**Calculated maximum gap near the Fermi level and distance to the site's neighbours of tin-doped crystals**

This report covers 15 tin-doped crystals. Their maximum gap near the Fermi level and distance to the site's neighbours were obtained from rev-vdW-DF2 calculations carried out in VASP and are given in the following table.

| crystal | crystal structure | defect | max. gap near the Fermi level (eV) | mean distance to neighbours (Å) |
|---|---|---|---|---|
| GeSb2Te4 | R3m | Sn-doped, cell of 28 atoms | 0.208 | 3.1117 |
| GaBP2 | R3m | Sn-doped, cell of 28 atoms | 0.310 | 2.4404 |
| ScGe2SbTe5 | P3m1 | Sn-doped, cell of 36 atoms | 0.345 | 3.1476 |
| GeBi2Te4 | R-3m | Sn-doped, cell of 28 atoms | 0.355 | 3.1485 |
| BiIO | P4/nmm | Sn-doped, cell of 24 atoms | 0.996 | 2.2582 |
| PbO | P4/nmm | Sn-doped, cell of 32 atoms | 1.168 | 2.2157 |
| WS2 | P6_3/mmc | Sn-doped, cell of 24 atoms | 0.362 | 2.9763 |
| BN | P-6m2 | Sn-doped, cell of 36 atoms | 2.835 | 2.0181 |
| GeBi2Sb2Te7 | P3m1 | Sn-doped, cell of 36 atoms | 0.262 | 3.1418 |
| MnPS3 | C2/m | Sn-doped, cell of 30 atoms | 0.746 | 2.8492 |
| GeBiSbSe4 | R3m | Sn-doped, cell of 28 atoms | 0.300 | 2.9495 |
| Sc2Ge2Te5 | P-3m1 | Sn-doped, cell of 36 atoms | 0.686 | 3.1069 |
| Ge2SeS | Pmn2_1 | Sn-doped, cell of 32 atoms | 0.864 | 2.6755 |
| Sb2Te2Se | R3m | Sn-doped, cell of 35 atoms | 0.278 | 3.0473 |
| SbSI | Pnma | Sn-doped, cell of 24 atoms | 1.217 | 2.6868 |

At the upper end of the range, Sn-doped BN reaches a maximum gap near the Fermi level of 2.835 eV. At the lower end stands Sn-doped GeSb2Te4, with 0.208 eV. On the whole, maximum gap near the Fermi level and distance to the site's neighbours move in opposite directions across the table, although individual crystals depart from this. This does not hold for Sn-doped GeBi2Te4 and Sn-doped Sb2Te2Se. The maximum gap near the Fermi level is 0.355 eV for Sn-doped GeBi2Te4 and 0.278 eV for Sn-doped Sb2Te2Se, while the distance to the site's neighbours is 3.1485 Å and 3.0473 Å, so the distance to the site's neighbours of Sn-doped GeBi2Te4 is larger. A similar departure is observed when Sn-doped Sc2Ge2Te5 is compared with Sn-doped GaBP2. The maximum gap near the Fermi level is larger for Sn-doped Sc2Ge2Te5 (0.686 eV) than for Sn-doped GaBP2 (0.310 eV), whereas the distance to the site's neighbours of Sn-doped Sc2Ge2Te5 (3.1069 Å) is larger than that of Sn-doped GaBP2 (2.4404 Å). A distinction can be drawn between the 6 crystals that contain tellurium, with a mean maximum gap near the Fermi level of 0.356 eV, and the rest, with 0.978 eV.